## Calculated minimum optical phonon frequency, volume per atom and maximum zone-centre phonon frequency without LO shift across crystals of space group P6_222

Using MACE-MPA-0 in MACE 0.3.16, we calculated the minimum optical phonon frequency, volume per atom and maximum zone-centre phonon frequency without LO shift of 7 crystals of space group P6_222, and the results are listed below.

| crystal | min. optical phonon at Γ (cm⁻¹) | volume per atom (Å³) | max. phonon at Γ, no LO shift (cm⁻¹) |
|---|---|---|---|
| SiO2 | −54.0 | 13.984 | 1161.99 |
| GeO2 | −87.5 | 16.765 | 932.52 |
| CaTeO4 | −37.8 | 19.011 | 795.12 |
| Mg2Co | 18.3 | 17.166 | 282.27 |
| VGa2 | 60.6 | 15.043 | 228.10 |
| WSn2 | 50.9 | 19.317 | 154.13 |
| WPb2 | 37.8 | 22.187 | 126.24 |

Crystals with a larger volume per atom tend to have a lower maximum zone-centre phonon frequency without LO shift, though there are exceptions. Exceptions exist. For CaTeO4, the volume per atom is 19.011 Å³ and the maximum zone-centre phonon frequency without LO shift 795.12 cm⁻¹, for VGa2 they are 15.043 Å³ and 228.10 cm⁻¹, so the volume per atom of CaTeO4 is larger while its maximum zone-centre phonon frequency without LO shift is higher. Any negative entry among the phonon frequencies below marks an imaginary frequency, which tells us this form of the structure is not stable.